Calculated lattice parameter a and density of states near the Fermi level of crystals of space group P-3m1

Here we look at 8 crystals of space group P-3m1. Their lattice parameter a and density of states near the Fermi level, as listed below, are results of calculations with rev-vdW-DF2, performed in CP2K. Unlike the other columns, the mean atomic mass does not come from the calculations but from the formula of each crystal.

| crystal | a (Å) | DOS within 0.2 eV of the Fermi level (states/eV per atom) | mean atomic mass (u) |
|---|---|---|---|
| Ti3C2 | 3.082 | 0.65 | 33.5 |
| Nb3C2 | 3.150 | 0.57 | 60.5 |
| HfTaN2 | 2.996 | 0.42 | 96.9 |
| ZrTi2N3 | 3.087 | 0.37 | 38.2 |
| ZrW2S6 | 3.374 | 0.33 | 72.4 |
| Zr2HfN3 | 3.217 | 0.30 | 67.2 |
| Ga2Ge2Se5 | 3.868 | 0.17 | 75.5 |
| Ge2Sb2Te5 | 4.333 | 0.10 | 114.1 |

When we compare lattice parameter a and density of states near the Fermi level, we find that they tend to move in opposite directions: a larger lattice parameter a mostly goes with a lower density of states near the Fermi level. The trend does not hold for Ti3C2 and HfTaN2. Although the lattice parameter a of Ti3C2 is larger (3.082 Å compared with 2.996 Å), its density of states near the Fermi level of 0.65 states/eV per atom is higher than the 0.42 states/eV per atom of HfTaN2. Of the crystals in the table, Ti3C2 has the highest density of states near the Fermi level, 0.65 states/eV per atom, and Ge2Sb2Te5 has the lowest, 0.10 states/eV per atom. A similar lattice parameter a does not imply a similar density of states near the Fermi level, as Ti3C2 (3.082 Å, 0.65 states/eV per atom) and ZrTi2N3 (3.087 Å, 0.37 states/eV per atom) show.